## Crystals of the WC type and their computed minimum optical phonon frequency, lattice parameter a and maximum zone-centre phonon frequency without LO shift

Here we have 11 crystals of the WC type. Their minimum optical phonon frequency, lattice parameter a and maximum zone-centre phonon frequency without LO shift were computed with PET-OMat-S, using UPET 0.3.1.

| crystal | min. optical phonon at Γ (cm⁻¹) | a (Å) | max. phonon at Γ, no LO shift (cm⁻¹) |
|---|---|---|---|
| PtTe | 60 | 3.96 | 64.19 |
| ZnPt | 109 | 2.87 | 217.89 |
| CoRh | 163 | 2.65 | 256.24 |
| LiPd | 176 | 2.80 | 380.40 |
| AlW | 181 | 2.85 | 369.97 |
| LiPt | 191 | 2.76 | 415.37 |
| ZrTe | 205 | 3.79 | 208.24 |
| HfSe | 209 | 3.52 | 210.79 |
| AlRh | 219 | 2.90 | 348.97 |
| ZrSe | 227 | 3.57 | 231.05 |
| VN | 569 | 2.74 | 602.94 |

The lattice parameter a runs from 2.65 Å for CoRh up to 3.96 Å for PtTe. If you compare crystals two at a time, the one with the larger lattice parameter a mostly has the lower maximum zone-centre phonon frequency without LO shift. The tendency does not hold for LiPd compared with CoRh. Although the lattice parameter a of LiPd is larger, at 2.80 Å against 2.65 Å, its maximum zone-centre phonon frequency without LO shift of 380.40 cm⁻¹ is higher than the 256.24 cm⁻¹ of CoRh.